**Crystals of space group Pnnm: density and volume per atom**

The table lists density and volume per atom for 11 crystals of space group Pnnm, calculated with PBEsol in the unnamed code.

```json
[
  {"crystal": "Co2C", "density (g/cm³)": 8.18, "volume per atom (Å³)": 8.78},
  {"crystal": "VMoN2", "density (g/cm³)": 7.95, "volume per atom (Å³)": 9.14},
  {"crystal": "TiMoN2", "density (g/cm³)": 7.43, "volume per atom (Å³)": 9.60},
  {"crystal": "HfMoN2", "density (g/cm³)": 11.70, "volume per atom (Å³)": 10.73},
  {"crystal": "ZrMoN2", "density (g/cm³)": 8.20, "volume per atom (Å³)": 10.90},
  {"crystal": "Zr2CN", "density (g/cm³)": 7.05, "volume per atom (Å³)": 12.27},
  {"crystal": "Nb2C", "density (g/cm³)": 8.00, "volume per atom (Å³)": 13.68},
  {"crystal": "NiSe2", "density (g/cm³)": 6.95, "volume per atom (Å³)": 17.25},
  {"crystal": "MnCrSb2", "density (g/cm³)": 7.67, "volume per atom (Å³)": 18.97},
  {"crystal": "GaSe", "density (g/cm³)": 4.79, "volume per atom (Å³)": 25.75},
  {"crystal": "InTe", "density (g/cm³)": 6.71, "volume per atom (Å³)": 29.98}
]
```

The largest volume per atom is found for InTe and the smallest volume per atom for Co2C, at 29.98 Å³ and 8.78 Å³. The volume per atom and the density largely run against each other: a larger volume per atom usually comes with a lower density.

One exception is ZrMoN2 compared with VMoN2: its volume per atom is larger (10.90 Å³ against 9.14 Å³), but its density is higher (8.20 g/cm³ against 7.95 g/cm³). ZrMoN2 is denser than VMoN2 because its mean atomic mass, 53.80 u, exceeds that of VMoN2, 43.73 u, by enough to offset its larger volume per atom.